Data brief: densities of crystals of space group R3m that contain tellurium

Calculated values of densities are given for 11 crystals of space group R3m that contain tellurium. The calculations used MACE-MPA-0 in MACE. Mean atomic masses are given for reference and follow from the formulae.

| crystal | mean atomic mass (u) | density (g/cm³) |
|---|---|---|
| MgTe | 76 | 3.7 |
| Zn2Hg3Te3Se2 | 127 | 6.7 |
| Zn2TeS | 73 | 4.9 |
| NbAg3Te3Se | 110 | 5.5 |
| MnCdTe2 | 106 | 5.0 |
| ZnCd2Hg2Te5 | 133 | 6.2 |
| InCuTe2 | 108 | 5.8 |
| ScSb3Te2Se | 106 | 6.0 |
| SrZnTeSe | 90 | 5.3 |
| Mg6CdTe5Se2 | 75 | 3.8 |
| Cd5Te4S | 110 | 5.3 |

On the whole, the density rises with the mean atomic mass. Compare Cd5Te4S with ScSb3Te2Se: the mean atomic mass is 110 u against 106 u, so higher for Cd5Te4S, while the density of Cd5Te4S is lower, 5.3 g/cm³ against 6.0 g/cm³. The larger volume per atom of Cd5Te4S (34.632 Å³, against 29.198 Å³ for ScSb3Te2Se) fully accounts for its lower density, even though its atoms are heavier. Density is simply mean atomic mass over volume per atom.